What follows is a table of 7 crystals of space group R-3m that contain molybdenum. The elastic constant C13, Debye temperature and elastic constant C33 given for each were calculated in LAMMPS 22 Jul 2025 with EAM.

```
crystal  C13 (GPa)  elastic Debye temperature (K)  C33 (GPa)
TaW6Mo         190                          369.5      479.4
W2Mo5          212                          428.7      464.6
Ta2W4Mo        173                          346.2      426.0
Ta2Mo3         160                          358.4      363.3
TiMo3          143                          450.0      356.6
Ta3Mo2         146                          319.9      348.8
Ti3Mo2          79                          414.3      268.0
```

On the whole, the elastic constant C13 is higher where the elastic constant C33 is higher. This is a tendency, not a strict law. The tendency does not hold for TaW6Mo and W2Mo5. Here the crystal with the higher elastic constant C33, TaW6Mo (479.4 GPa against 464.6 GPa), has the lower elastic constant C13: 190 GPa against 212 GPa.